The maximum atomic spin moments of 9 crystals of space group Pnma were calculated with PBEsol by means of SIESTA. The values are reported in the table below. The column of mean atomic masses is derived from the formulae and does not depend on the calculations.

```
crystal  mean atomic mass (u)  max. spin moment of an atom (μB)
VO2                        28                             1.027
VOF                        29                             1.899
YMnO3                      38                             3.533
FeP                        43                             0.618
MnCoSi                     47                             2.720
Co2Ge                      63                             0.518
MnAs                       65                             1.811
FeAs                       65                             1.100
MnPd2                      89                             3.739
```

Within this set of crystals, the mean atomic mass shows no evident dependence on the maximum atomic spin moment. At one end of the range lies MnPd2, with a maximum atomic spin moment of 3.739 μB, and at the other end lies Co2Ge, with a maximum atomic spin moment of 0.518 μB.